**Ionisation energy and electron affinity of sheets that contain tellurium**

We ran HSE06@PBE calculations in GPAW on 9 sheets that contain tellurium, and what you see in the table are the resulting ionisation energy and electron affinity. One thing to keep in mind: the structures were relaxed beforehand with a different method, r2SCAN+rVV10.

\begin{tabular}{lrrr}
\hline
crystal & form & ionisation energy (eV) & electron affinity (eV) \\
\hline
WTe2 & 2 layers & 4.7 & 3.29 \\
PbPTe3 & 2 layers & 5.3 & 3.87 \\
GeSnSb4Te8 & single layer & 4.8 & 3.98 \\
Sn2TeSe & 2 layers & 4.5 & 3.31 \\
GeSnBi4Te8 & single layer & 5.1 & 4.07 \\
W2Te3S & single layer & 4.8 & 3.34 \\
BiSb5Te6Se3 & single layer & 5.2 & 4.15 \\
MoTe2 & 2 layers & 4.9 & 3.51 \\
SnBiSbTe4 & 2 layers & 4.9 & 4.19 \\
\hline
\end{tabular}

- For ionisation energy, the two ends are PbPTe3 at 5.3 eV and Sn2TeSe at 4.5 eV.
- A crystal with a higher ionisation energy here usually also has a larger electron affinity, though it isn't a strict rule.
- If you compare PbPTe3 with SnBiSbTe4, it goes against the trend. PbPTe3 has the higher ionisation energy (5.3 eV against 4.9 eV), and still its electron affinity (3.87 eV) is smaller than that of SnBiSbTe4 (4.19 eV).